# Distance to the site's neighbours and change in volume per atom for point defects in crystals that contain tellurium

For 10 point defects in crystals that contain tellurium, I calculated the distance to the site's neighbours and change in volume per atom with vdW-DF-cx, using SIESTA 5.4.2. The values are collected below.

| crystal | crystal structure | defect | mean distance to neighbours (Å) | change in volume (%) |
|---|---|---|---|---|
| LaAsTe | Pnma | 25% Se | 2.60 | 1.124 |
| Mg4TeSeS2 | P3m1 | 12.5% As, −2% biaxial strain in the (0001) plane | 2.55 | 0.698 |
| GeTe | R3m | Sb-doped, cell of 32 atoms | 3.10 | 0.495 |
| GeSnTeSe | Pmn2_1 | 12.5% Bi, −3% biaxial strain in the (010) plane | 2.94 | 0.250 |
| HgZnTe2 | I-42d | Bi-doped, cell of 32 atoms | 2.73 | 0.192 |
| W2TeSe3 | P3m1 | 16.7% Sb | 2.81 | −0.380 |
| W4Te3S5 | P3m1 | 11.1% Sb | 2.81 | −0.532 |
| ZnCd5Te6 | P3m1 | 20% Sb | 3.12 | −0.645 |
| Cd2TeSe | R3m | P-doped, cell of 28 atoms | 2.47 | −1.300 |
| MgCdHgTe3 | P3m1 | 16.7% Cu | 2.61 | −1.690 |

In this set of crystals, the distance to the site's neighbours and the change in volume per atom do not appear to be related in any clear way. For the 3 crystals that contain cadmium, the change in volume per atom averages −1.212 %. The remaining crystals average 0.264 %. At the upper end of the change in volume per atom values is LaAsTe with 25% Se with 1.124 %. At the lower end is MgCdHgTe3 with 16.7% Cu with −1.690 %.